On the elastic constant C13, mean nearest-neighbour distance, elastic constant C44 and elastic constant C33 of crystals that contain selenium

For 6 crystals that contain selenium, elastic constant C13, mean nearest-neighbour distance, elastic constant C44 and elastic constant C33 were calculated with PBEsol in VASP and are tabulated below. Whether every one of these crystals can be made is not shown by such calculations. Some exist only on paper.

```json
[
  {"crystal": "LiInSe", "structure": "P4/mmm", "C13 (GPa)": -1, "mean nearest-neighbour distance (Å)": 2.6384, "C44 (GPa)": 5, "C33 (GPa)": 134.6},
  {"crystal": "Sc2CdSe4", "structure": "I-4", "C13 (GPa)": 20, "mean nearest-neighbour distance (Å)": 2.5707, "C44 (GPa)": 12, "C33 (GPa)": 29.6},
  {"crystal": "MgZnCd2Se4", "structure": "R3m", "C13 (GPa)": 37, "mean nearest-neighbour distance (Å)": 2.5404, "C44 (GPa)": 15, "C33 (GPa)": 89.7},
  {"crystal": "SrCu2Se2", "structure": "I4/mmm", "C13 (GPa)": 48, "mean nearest-neighbour distance (Å)": 2.6297, "C44 (GPa)": 15, "C33 (GPa)": 117.4},
  {"crystal": "ZnCdTeSe", "structure": "P3m1", "C13 (GPa)": 33, "mean nearest-neighbour distance (Å)": 2.5873, "C44 (GPa)": 15, "C33 (GPa)": 94.5},
  {"crystal": "MgZn2Te2Se", "structure": "I-4m2", "C13 (GPa)": 40, "mean nearest-neighbour distance (Å)": 2.5811, "C44 (GPa)": 23, "C33 (GPa)": 68.0}
]
```

The largest mean nearest-neighbour distance belongs to LiInSe (2.6384 Å), the smallest to MgZnCd2Se4 (2.5404 Å). Broadly, a crystal with a higher elastic constant C33 also has a larger mean nearest-neighbour distance. An exception: MgZnCd2Se4 has the higher elastic constant C33 (89.7 GPa against 29.6 GPa for Sc2CdSe4) but a smaller mean nearest-neighbour distance (2.5404 Å against 2.5707 Å).